### Results for crystals of space group I4_1/amd: density and volume per atom

For 10 crystals of space group I4_1/amd, density and volume per atom were calculated with RPBE in VASP. The table sums up what came out. Mean atomic mass is listed for reference only. It comes from the formula, not from the calculations.

<table>
<tr><th>crystal</th><th>density (g/cm³)</th><th>mean atomic mass (u)</th><th>volume per atom (Å³)</th></tr>
<tr><td>Pt</td><td>18.54</td><td>195.08</td><td>17.47</td></tr>
<tr><td>Sn</td><td>6.73</td><td>118.71</td><td>29.28</td></tr>
<tr><td>As2Se</td><td>5.59</td><td>76.27</td><td>22.64</td></tr>
<tr><td>Ge</td><td>6.08</td><td>72.63</td><td>19.85</td></tr>
<tr><td>Mn</td><td>7.72</td><td>54.94</td><td>11.82</td></tr>
<tr><td>HfSiO4</td><td>6.70</td><td>45.10</td><td>11.18</td></tr>
<tr><td>ZrSiO4</td><td>4.45</td><td>30.55</td><td>11.41</td></tr>
<tr><td>Si</td><td>3.01</td><td>28.09</td><td>15.51</td></tr>
<tr><td>TiO2</td><td>3.69</td><td>26.62</td><td>11.97</td></tr>
<tr><td>Li</td><td>0.55</td><td>6.94</td><td>20.80</td></tr>
</table>

The density is highest for Pt, at 18.54 g/cm³, and lowest for Li, at 0.55 g/cm³. Sorting by mean atomic mass mostly sorts by density as well: crystals with a higher mean atomic mass generally show a higher density.

The trend breaks for As2Se and Mn. With 76.27 u against 54.94 u, the mean atomic mass of As2Se is higher, while its density of 5.59 g/cm³ is lower than the 7.72 g/cm³ of Mn. Even with heavier atoms, As2Se comes out less dense than Mn. That is down to volume per atom: 22.64 Å³ for As2Se versus 11.82 Å³ for Mn.